Calculated mean nearest-neighbour distance, bulk modulus, longitudinal speed of sound and transverse speed of sound of crystals of two elements

For 8 crystals of two elements, the table gives the mean nearest-neighbour distance, bulk modulus, longitudinal speed of sound and transverse speed of sound, all calculated in VASP 6.6.1 at the PBEsol level.

| crystal | structure | mean nearest-neighbour distance (Å) | bulk modulus (GPa) | longitudinal speed of sound (km/s) | transverse speed of sound (km/s) |
|---|---|---|---|---|---|
| HgTe | P3_221 | 2.74 | 31.6 | 2.379 | 1.281 |
| LiIn3 | Cu3Au type | 3.17 | 40.8 | 3.002 | 1.429 |
| BaGe2 | CdI2 type | 2.82 | 49.1 | 3.934 | 2.296 |
| KH | rock salt | 2.80 | 14.8 | 4.433 | 2.716 |
| CuW | P4/nmm | 2.57 | 226.8 | 4.649 | 2.173 |
| CoCu | P-3m1 | 2.43 | 194.0 | 5.663 | 2.915 |
| Li2S | P6_3/mmc | 2.29 | 40.7 | 6.669 | 3.873 |
| Al2Ru | Fddd | 2.57 | 179.9 | 7.221 | 4.190 |

- Al2Ru comes out on top for transverse speed of sound with 4.190 km/s, while HgTe sits at the bottom with 1.281 km/s.
- Crystals with a higher longitudinal speed of sound tend to have a higher transverse speed of sound as well.
- Compare CuW with BaGe2. Although the longitudinal speed of sound of CuW is higher (4.649 km/s against 3.934 km/s), its transverse speed of sound is lower, at 2.173 km/s against 2.296 km/s.